The table below lists the maximum atomic spin moment and formation energy of 8 crystals that contain manganese, all calculated with PBE+U in VASP.

```
crystal	structure	max. spin moment of an atom (μB)	formation energy (eV/atom)
GdMn4Al8	I4/mmm	6.92	-0.336
MnZnCdO4	P4_122	3.20	-1.704
MnFe3Sb8O16	C222	4.61	-1.748
Na6Mn2O7	Pc	3.64	-1.753
Na2Li3MnO4	Aea2	3.77	-1.862
NbMn2SbO7	Ima2	4.61	-2.268
Sr2MnIn2O6	I4/mmm	4.00	-2.272
Sr2MnSi2O7	P-42_1m	4.59	-3.213
```

Sorting by maximum atomic spin moment tells little about the formation energy here, as the two do not appear to be related.